### Band gap and mean nearest-neighbour distance in sheets that contain sulfur

The band gap and mean nearest-neighbour distance of 11 sheets that contain sulfur were calculated with PBE, using GPAW, and are collected in the table.

```
crystal     band gap (eV)  mean nearest-neighbour distance (Å)
Ga8Se5S3            1.939                                 2.43
Ga8TeSe3S4          1.815                                 2.45
GaIn3S4             1.710                                 2.48
InGe2SbS5           0.853                                 2.66
Bi4Te3Se2S          0.843                                 2.99
TiS2                0.744                                 2.43
NbW2SeS5            0.000                                 2.44
SiSnTeSeS2          0.000                                 2.48
PtMoTe2S2           0.000                                 2.51
VWS4                0.000                                 2.38
NbVWS6              0.000                                 2.40
```

The table reveals no consistent connection between mean nearest-neighbour distance and band gap. Separating the 3 crystals that contain gallium from the others gives mean band gap values of 1.821 eV and 0.305 eV, respectively. With almost equal mean nearest-neighbour distance, 2.45 Å for Ga8TeSe3S4 and 2.43 Å for TiS2, the two crystals still differ markedly in band gap, at 1.815 eV and 0.744 eV.